Calculations with VASP at the PBEsol level have now been completed for 10 crystals of space group P2/c, and the table gives their mean nearest-neighbour distance and band gap. Mean atomic masses were taken from the formulas, not from the calculations.

| crystal | mean nearest-neighbour distance (Å) | mean atomic mass (u) | band gap (eV) |
|---|---|---|---|
| Na3SbO4 | 2.1132 | 31.8 | 2.3 |
| NbGeO4 | 1.9116 | 38.3 | 0.0 |
| YNbO4 | 1.9666 | 41.0 | 3.4 |
| ZrTiSi4 | 2.5615 | 41.9 | 0.0 |
| Mg3SbAs | 2.7039 | 53.9 | 0.4 |
| TaBi2PO8 | 1.8079 | 63.2 | 3.8 |
| TaBi2AsO8 | 1.8786 | 66.8 | 3.2 |
| TaBi2SbO8 | 1.9567 | 70.7 | 2.4 |
| ZnWSe4 | 2.4346 | 94.2 | 0.0 |
| AuPdSn8 | 2.8027 | 125.3 | 0.0 |

At 2.8027 Å, the mean nearest-neighbour distance of AuPdSn8 is the largest in the set, while TaBi2PO8 comes lowest with 1.8079 Å. Where the mean nearest-neighbour distance is larger, the band gap is usually smaller.

The trend does not hold for Na3SbO4 and NbGeO4. Although Na3SbO4 has the larger mean nearest-neighbour distance (2.1132 Å against 1.9116 Å), its band gap is larger: 2.3 eV against 0.0 eV. Although NbGeO4 and TaBi2AsO8 have nearly the same mean nearest-neighbour distance (1.9116 Å and 1.8786 Å), their band gaps differ clearly, at 0.0 eV and 3.2 eV.

These calculations leave open whether all the crystals can be made, and some are known only on paper.